# Calculated maximum zone-centre phonon frequency without LO shift and bulk modulus of crystals of three elements

All entries in the table below, the maximum zone-centre phonon frequency without LO shift and bulk modulus of 9 crystals of three elements, are results of calculations with PBEsol performed in GPAW 26.7.0.

| crystal | max. phonon at Γ, no LO shift (cm⁻¹) | bulk modulus (GPa) |
|---|---|---|
| Cs2SnI6 (Fm-3m) | 158.4 | 11.53 |
| LiBiTe2 (R-3m) | 206.0 | 34.63 |
| InMo3Te3 (P6_3/m) | 271.5 | 42.82 |
| Hg2SeS (P6_3mc) | 256.1 | 54.83 |
| Al3Sb2As (P3m1) | 354.5 | 58.53 |
| GaAlAs2 (R3m) | 358.1 | 71.57 |
| TaNbSb2 (Imm2) | 238.6 | 143.42 |
| LuTaO4 (I-4m2) | 702.8 | 175.02 |
| YScN2 (P4/mmm) | 526.9 | 187.72 |

Of the crystals in the table, YScN2 has the highest bulk modulus, at 187.72 GPa, and Cs2SnI6 the lowest, at 11.53 GPa. The bulk modulus and the maximum zone-centre phonon frequency without LO shift broadly go together: where the bulk modulus is higher, the maximum zone-centre phonon frequency without LO shift is usually higher as well. One exception is TaNbSb2: its bulk modulus of 143.42 GPa is higher than that of InMo3Te3 (42.82 GPa), but its maximum zone-centre phonon frequency without LO shift, 238.6 cm⁻¹, is lower than the 271.5 cm⁻¹ of InMo3Te3.